Runs in VASP with PBE gave the defect formation energy and density of states near the Fermi level of the 10 point defects in crystals that contain nitrogen listed in the table.

| crystal | crystal structure | defect | defect formation energy (eV) | DOS within 0.4 eV of the Fermi level (states/eV per atom) |
|---|---|---|---|---|
| Ga4P3N | P-43m | N interstitial, cell of 33 atoms | 1.76 | 0.10 |
| Ta2NbN3 | P-6 | Nb-on-Ta antisite (6-fold site), cell of 36 atoms | -0.01 | 0.12 |
| AlGaAsN | P3m1 | Ga vacancy (4-fold site), cell of 31 atoms | 0.23 | 0.14 |
| Ti4C3N | R-3m | Ti vacancy (next to 3 C and 3 N), cell of 31 atoms | 6.69 | 0.22 |
| Zr4HfC2N3 | Cm | Zr interstitial, cell of 31 atoms | 10.63 | 0.28 |
| Zr8CN7 | C2/m | C interstitial, cell of 33 atoms | 4.42 | 0.31 |
| ZrNbN2 | P-6m2 | Zr vacancy, cell of 35 atoms | 1.71 | 0.31 |
| ZrHfCrN3 | P3m1 | Cr-on-Zr antisite, cell of 24 atoms | 2.82 | 0.37 |
| WMo3N4 | P-6m2 | Mo vacancy (site 1 of 2), cell of 31 atoms | 0.82 | 0.40 |
| V3CN2 | P-3m1 | C vacancy, cell of 23 atoms | 0.00 | 0.76 |

At the top of the range for defect formation energy stood the Zr interstitial in Zr4HfC2N3 with 10.63 eV, and at the bottom stood the Nb-on-Ta antisite in Ta2NbN3 with -0.01 eV. Comparing the defect formation energy with the density of states near the Fermi level gave no clear pattern for this set. The mean defect formation energy was 5.44 eV among the 4 crystals that contain carbon and 1.22 eV among the rest. Each defect was neutral, and its energy referred to exchange of atoms with the pure elements.